**Crystals of space group P4/mbm, calculated lattice parameter c and density of states near the Fermi level**

The lattice parameter c and density of states near the Fermi level given here for 6 crystals of space group P4/mbm were calculated, with r2SCAN+SOC as the method and the unnamed code as the code.

```
crystal,c (Å),DOS within 0.2 eV of the Fermi level (states/eV per atom)
Th3Al2,3.774,1.123
Zr2TaGe2,3.783,0.400
Zr2WSi2,3.798,0.272
Th3Ge2,4.157,0.801
Th3Si2,4.165,0.772
Th3Pb2,4.306,0.896
```

The lattice parameter c ranges from 3.774 Å for Th3Al2 to 4.306 Å for Th3Pb2. Sorting by the density of states near the Fermi level does not put the lattice parameter c in any recognisable order here.